Worked example on crystals of two elements: bulk modulus, maximum zone-centre phonon frequency without LO shift and mean nearest-neighbour distance

In the table, 7 crystals of two elements appear with their bulk modulus, maximum zone-centre phonon frequency without LO shift and mean nearest-neighbour distance. Each value was calculated with PBE in CP2K.

```
crystal	structure	bulk modulus (GPa)	max. phonon at Γ, no LO shift (cm⁻¹)	mean nearest-neighbour distance (Å)
Sn3N4	Fd-3m	136.34	653.33	2.17
InSb	wurtzite	36.93	168.17	2.88
TiZn	CsCl type	108.80	220.33	2.73
AlB2	P6/mmm	183.68	976.27	1.95
LuBi	rock salt	55.90	117.69	3.12
WC	zinc blende	265.77	593.01	2.03
AlRu	CsCl type	202.70	307.50	2.60
```

Reading down the column, we found the largest mean nearest-neighbour distance for LuBi (3.12 Å) and the smallest mean nearest-neighbour distance for AlB2 (1.95 Å). The table showed a tendency for the mean nearest-neighbour distance to be smaller in crystals whose maximum zone-centre phonon frequency without LO shift was higher. Comparing Sn3N4 with WC gave a counterexample. The maximum zone-centre phonon frequency without LO shift of Sn3N4, 653.33 cm⁻¹, was higher than that of WC, 593.01 cm⁻¹, whereas its mean nearest-neighbour distance, 2.17 Å, was larger than the 2.03 Å found for WC.